# Effective electron mass and band gap of crystals of space group Cc

The effective electron mass and band gap of 6 crystals of space group Cc are tabulated below. I obtained them from calculations with rev-vdW-DF2, carried out in VASP. The geometries come from an earlier relaxation with PBEsol.

| crystal | electron mass (mₑ) | band gap (eV) |
|---|---|---|
| SiGeN2O | 0.4 | 3.8 |
| HfSiN2O | 0.5 | 3.5 |
| ZrSiN2O | 2.4 | 3.4 |
| SiSnN2O | 0.4 | 2.3 |
| Ga2S3 | 0.2 | 1.8 |
| In2S3 | 0.2 | 1.5 |

Band gap and effective electron mass broadly move together. Most crystals with a larger band gap also have a larger effective electron mass. One exception is SiGeN2O: its band gap is larger than that of ZrSiN2O (3.8 eV against 3.4 eV), yet its effective electron mass is smaller (0.4 mₑ against 2.4 mₑ).